# Table of density, volume per atom and band gap for crystals that contain calcium

All entries in the table come from r2SCAN calculations in the unnamed code and give the density, volume per atom and band gap of 10 crystals that contain calcium.

| crystal | density (g/cm³) | volume per atom (Å³) | band gap (eV) |
|---|---|---|---|
| CaCuAuSn2 (P-1) | 7.84 | 22.8 | 0.00 |
| CaCu2O3 (Pmmn) | 4.88 | 12.2 | 0.00 |
| SrCaCu2P2 (P-3m1) | 4.50 | 19.5 | 0.00 |
| Ca3VSe4 (Pm-3m) | 4.15 | 24.4 | 1.82 |
| CaYMg4 (F-43m) | 2.32 | 27.0 | 0.00 |
| Ca2LiAg3 (P-3m1) | 4.97 | 22.9 | 0.00 |
| Ca3GeO (Pm-3m) | 3.33 | 20.8 | 0.24 |
| CaZn2 (P6/mmm) | 4.40 | 21.5 | 0.00 |
| CaPb2 (P6_3/mmc) | 7.82 | 32.2 | 0.00 |
| CaC2 (P4_2/mnm) | 2.06 | 17.2 | 2.25 |

CaCu2O3 sits at the bottom of the volume per atom range with 12.2 Å³, and CaPb2 at the top with 32.2 Å³. Within these crystals, the band gap gives little guide to the volume per atom. Grouping the crystals by whether they contain copper gives a mean volume per atom of 18.2 Å³ for the 3 that do and 23.7 Å³ for the others.